Below are 7 crystals with the Heusler structure with their Fermi velocity, maximum atomic spin moment and density of states near the Fermi level. Every value comes from a PW91 calculation in FLEUR MaX-R8.1. All calculations start from structures that had been relaxed with PBE.

```
crystal  mean Fermi velocity (×10⁵ m/s)  max. spin moment of an atom (μB)  DOS within 0.2 eV of the Fermi level (states/eV per atom)
MnGaCo2                            1.94                              2.70                                                       0.58
Li2MnSn                            4.99                              4.14                                                       0.51
VCo2Ge                             1.82                              1.07                                                       0.88
ZnCo2Ge                            2.87                              0.22                                                       0.64
MnCo2Ge                            4.99                              3.01                                                       0.33
TmYAg2                             1.07                              1.28                                                       3.51
MnInNi2                            4.66                              3.50                                                       0.69
```

There is a tendency for the Fermi velocity to be higher in crystals whose maximum atomic spin moment is larger. Compare TmYAg2 with ZnCo2Ge: a larger maximum atomic spin moment for TmYAg2 (1.28 μB against 0.22 μB) comes with a lower Fermi velocity (1.07 ×10⁵ m/s against 2.87 ×10⁵ m/s).

The 4 crystals that contain manganese have a mean maximum atomic spin moment of 3.34 μB, the others one of 0.86 μB. The maximum atomic spin moment ranges from 0.22 μB for ZnCo2Ge to 4.14 μB for Li2MnSn.